For this exercise we calculated the surface energy and mean nearest-neighbour distance of 16 films that contain hafnium with PET-OMAD-S, using UPET, and collected the results in the table.

```
crystal          crystal structure    film  surface energy (J/m²)  mean nearest-neighbour distance (Å)
HfC(001)                 rock salt  11.5 Å                    1.9                                2.257
HfTiO4(110)                 Pmc2_1  10.7 Å                    0.5                                1.869
ZrHf3CN3(11-20)                R3m   6.5 Å                    3.0                                2.118
HfTiN(100)                  Pmn2_1   7.9 Å                    2.4                                2.048
HfMoAs4(010)                    Cm  10.1 Å                    1.5                                2.568
HfTiSi2(010)                P2_1/m   5.6 Å                    2.0                                2.487
HfWN2(11-20)                 P-6m2   4.4 Å                    2.4                                2.075
Hf2Al3(100)                   Fdd2   9.5 Å                    1.9                                2.712
HfRu(110)                CsCl type  13.6 Å                    2.3                                2.725
HfMoSi(100)                   Pnma   6.9 Å                    3.0                                2.542
HfAl3(111)              Cu3Au type  11.7 Å                    1.2                                2.816
Hf2AgN3(11-20)                R-3m   9.8 Å                    1.8                                2.034
Hf2Au(001)                  I4/mmm  17.3 Å                    2.6                                2.916
HfSi2(001)                    Cmcm   7.3 Å                    1.7                                2.514
Hf4ZnSi(100)                  I422   9.9 Å                    2.3                                2.675
HfTa3(010)                    Cmmm   4.7 Å                    2.2                                2.734
```

HfMoAs4(010) (2.568 Å) and HfMoSi(100) (2.542 Å) are close in mean nearest-neighbour distance, yet they stand well apart in surface energy, at 1.5 J/m² and 3.0 J/m². The surface energy does not follow the mean nearest-neighbour distance in any recognisable way in this set.